Calculated band gaps of crystals that contain oxygen

This table gives the band gaps for 10 crystals that contain oxygen. The values come from calculations with r2SCAN, done in VASP. All structures had first been relaxed with rev-vdW-DF2. The mean atomic mass depends only on the formula, not on the calculations.

```
crystal,structure,band gap (eV),mean atomic mass (u)
ZnPb2O3,P4/nmm,0.91,88
ZnSnPb2O4,I4mm,1.45,83
CoIrBi2O6,P4mm,0.00,77
SnO,rock salt,0.00,67
CuSn3O4,P4mm,0.00,60
ZnCdSnO3,P4mm,0.17,57
MgGe2Sn3O6,P4mm,1.52,52
WMoO6,Amm2,0.42,47
Cr2SiPbO6,P4mm,0.00,44
MgTi2GeO6,R3,1.79,29
```

The band gap does not follow the mean atomic mass in any clear way in this table.